For 15 crystals of two elements we collect here the volume per atom, maximum zone-centre phonon frequency without LO shift and minimum optical phonon frequency, obtained from calculations with SevenNet-0+D3(BJ) in SevenNet. The mean atomic mass is not a result of the calculations. It follows directly from the chemical formula.

```json
[
  {"crystal": "CdSe (wurtzite)", "mean atomic mass (u)": 96, "volume per atom (Å³)": 28.795, "max. phonon at Γ, no LO shift (cm⁻¹)": 180.58, "min. optical phonon at Γ (cm⁻¹)": 32.25},
  {"crystal": "Sb2Se3 (Pnma)", "mean atomic mass (u)": 96, "volume per atom (Å³)": 26.065, "max. phonon at Γ, no LO shift (cm⁻¹)": 192.94, "min. optical phonon at Γ (cm⁻¹)": 18.79},
  {"crystal": "InS (P-6m2)", "mean atomic mass (u)": 73, "volume per atom (Å³)": 26.032, "max. phonon at Γ, no LO shift (cm⁻¹)": 305.08, "min. optical phonon at Γ (cm⁻¹)": 20.85},
  {"crystal": "ZnTe (P6_422)", "mean atomic mass (u)": 96, "volume per atom (Å³)": 25.336, "max. phonon at Γ, no LO shift (cm⁻¹)": 178.53, "min. optical phonon at Γ (cm⁻¹)": 32.19},
  {"crystal": "GaSe (P-6m2)", "mean atomic mass (u)": 74, "volume per atom (Å³)": 24.796, "max. phonon at Γ, no LO shift (cm⁻¹)": 285.10, "min. optical phonon at Γ (cm⁻¹)": 18.48},
  {"crystal": "SiSe2 (CdI2 type)", "mean atomic mass (u)": 62, "volume per atom (Å³)": 21.830, "max. phonon at Γ, no LO shift (cm⁻¹)": 412.10, "min. optical phonon at Γ (cm⁻¹)": 107.59},
  {"crystal": "GaS (R-3m)", "mean atomic mass (u)": 51, "volume per atom (Å³)": 21.656, "max. phonon at Γ, no LO shift (cm⁻¹)": 336.96, "min. optical phonon at Γ (cm⁻¹)": 51.45},
  {"crystal": "SrH2 (fluorite)", "mean atomic mass (u)": 30, "volume per atom (Å³)": 16.162, "max. phonon at Γ, no LO shift (cm⁻¹)": 917.33, "min. optical phonon at Γ (cm⁻¹)": 681.41},
  {"crystal": "ZrO2 (I4_1/amd)", "mean atomic mass (u)": 41, "volume per atom (Å³)": 14.718, "max. phonon at Γ, no LO shift (cm⁻¹)": 598.23, "min. optical phonon at Γ (cm⁻¹)": 130.84},
  {"crystal": "HfO2 (I4_1/amd)", "mean atomic mass (u)": 70, "volume per atom (Å³)": 14.048, "max. phonon at Γ, no LO shift (cm⁻¹)": 616.25, "min. optical phonon at Γ (cm⁻¹)": 105.91},
  {"crystal": "SnO2 (I4_1/amd)", "mean atomic mass (u)": 50, "volume per atom (Å³)": 13.996, "max. phonon at Γ, no LO shift (cm⁻¹)": 696.02, "min. optical phonon at Γ (cm⁻¹)": 127.70},
  {"crystal": "CaF2 (fluorite)", "mean atomic mass (u)": 26, "volume per atom (Å³)": 13.671, "max. phonon at Γ, no LO shift (cm⁻¹)": 301.28, "min. optical phonon at Γ (cm⁻¹)": 215.04},
  {"crystal": "Ge3N4 (I-43d)", "mean atomic mass (u)": 39, "volume per atom (Å³)": 11.349, "max. phonon at Γ, no LO shift (cm⁻¹)": 787.02, "min. optical phonon at Γ (cm⁻¹)": 132.49},
  {"crystal": "Rh2O3 (R-3c)", "mean atomic mass (u)": 51, "volume per atom (Å³)": 10.833, "max. phonon at Γ, no LO shift (cm⁻¹)": 517.36, "min. optical phonon at Γ (cm⁻¹)": 114.76},
  {"crystal": "H4C5 (P2_1/c)", "mean atomic mass (u)": 7, "volume per atom (Å³)": 8.977, "max. phonon at Γ, no LO shift (cm⁻¹)": 3087.65, "min. optical phonon at Γ (cm⁻¹)": 65.01}
]
```

As a rule, crystals with a higher minimum optical phonon frequency tend to have a lower mean atomic mass, though the tendency is not strict. Compare ZrO2 with H4C5. Although ZrO2 has the higher minimum optical phonon frequency (130.84 cm⁻¹ versus 65.01 cm⁻¹), its mean atomic mass of 41 u is higher than that of H4C5, which is 7 u. Of the crystals in the table, SrH2 has the highest minimum optical phonon frequency, at 681.41 cm⁻¹, and GaSe the lowest, at 18.48 cm⁻¹.